## Mean nearest-neighbour distance, c-axis Drude plasma energy and c-axis product of resistivity and mean free path computed for crystals that contain nitrogen

For 17 crystals that contain nitrogen we compute the mean nearest-neighbour distance, c-axis Drude plasma energy and c-axis product of resistivity and mean free path with PBE, using VASP, and collect the results in the table below. The column of mean atomic masses follows from the formulas and owes nothing to the calculations.

| crystal | structure | mean nearest-neighbour distance (Å) | mean atomic mass (u) | c-axis Drude plasma energy (eV) | c-axis product of resistivity and mean free path (×10⁻¹⁶ Ω m²) |
|---|---|---|---|---|---|
| MoN | WC type | 2.1875 | 55 | 8.4 | 4.7 |
| VMo2N3 | R32 | 2.1335 | 47 | 6.4 | 6.1 |
| HfN | NiAs type | 2.3027 | 96 | 7.6 | 6.1 |
| ZrTiN2 | P-6m2 | 2.1990 | 42 | 5.7 | 8.1 |
| V2N | rutile | 1.9645 | 39 | 3.9 | 8.6 |
| NbVCN | P3m1 | 2.1468 | 42 | 4.4 | 10.0 |
| TiMoN | R3m | 2.0883 | 53 | 4.1 | 11.3 |
| HfTaCN | P3m1 | 2.2723 | 96 | 4.7 | 12.6 |
| Hf2TiCN2 | P3m1 | 2.2146 | 74 | 5.0 | 13.3 |
| NbMo2CN2 | P3m1 | 2.1864 | 54 | 3.1 | 17.6 |
| NbCrCN | P3m1 | 2.1036 | 43 | 2.7 | 20.0 |
| NbMoCN | P3m1 | 2.2074 | 54 | 3.1 | 21.8 |
| NbWCN | P3m1 | 2.1937 | 76 | 3.3 | 22.2 |
| TiNb2CN2 | I4mm | 2.1540 | 46 | 3.3 | 23.7 |
| Ta2VN3 | P-62m | 2.0112 | 76 | 2.9 | 25.1 |
| ZrRuN2 | P-6m2 | 2.2274 | 55 | 2.1 | 31.7 |
| Ta2NbN3 | P-62m | 2.0980 | 83 | 3.1 | 34.1 |

Ta2NbN3 shows the largest c-axis product of resistivity and mean free path in the table (34.1 ×10⁻¹⁶ Ω m²), while MoN shows the smallest (4.7 ×10⁻¹⁶ Ω m²). Crystals with a higher c-axis Drude plasma energy mostly have a smaller c-axis product of resistivity and mean free path.

Compare Hf2TiCN2 with V2N. The c-axis Drude plasma energy of Hf2TiCN2 is higher (5.0 eV against 3.9 eV), while its c-axis product of resistivity and mean free path is larger (13.3 ×10⁻¹⁶ Ω m² against 8.6 ×10⁻¹⁶ Ω m²). A comparison of TiNb2CN2 with NbCrCN gives one more exception. The c-axis Drude plasma energy is higher for TiNb2CN2 (3.3 eV) than for NbCrCN (2.7 eV), but the c-axis product of resistivity and mean free path is larger for TiNb2CN2 (23.7 ×10⁻¹⁶ Ω m²) than for NbCrCN (20.0 ×10⁻¹⁶ Ω m²). For the 3 crystals that contain tantalum, the c-axis product of resistivity and mean free path averages 23.9 ×10⁻¹⁶ Ω m². The remaining crystals average 14.7 ×10⁻¹⁶ Ω m².